For 6 crystals of space group I4/mmm that contain phosphorus, density, lattice parameter a and density of states near the Fermi level were calculated with r2SCAN, using the unnamed code. The mean atomic mass is not a calculated result. It follows from the formula.

| crystal | mean atomic mass (u) | density (g/cm³) | a (Å) | DOS within 0.2 eV of the Fermi level (states/eV per atom) |
|---|---|---|---|---|
| CaNi2P2 | 43.88 | 5.175 | 3.89 | 0.420 |
| La2PO2 | 68.16 | 5.420 | 3.96 | 0.247 |
| YRu2P2 | 70.60 | 7.535 | 4.03 | 0.343 |
| CaPd2P2 | 62.97 | 6.277 | 4.14 | 0.350 |
| CaPt2P2 | 98.44 | 9.663 | 4.24 | 0.345 |
| LiAu2P2 | 92.57 | 8.481 | 4.31 | 0.214 |

LiAu2P2 has the largest lattice parameter a in the table, 4.31 Å, and CaNi2P2 the smallest, 3.89 Å. Crystals with a higher density mostly have a larger lattice parameter a as well. YRu2P2 does not fit this trend. Its density is higher than that of CaPd2P2 (7.535 g/cm³ against 6.277 g/cm³), yet its lattice parameter a is smaller (4.03 Å against 4.14 Å). Replacing one element by the next in its group raises the lattice parameter a at each step: CaNi2P2 3.89 Å, CaPd2P2 4.14 Å, CaPt2P2 4.24 Å.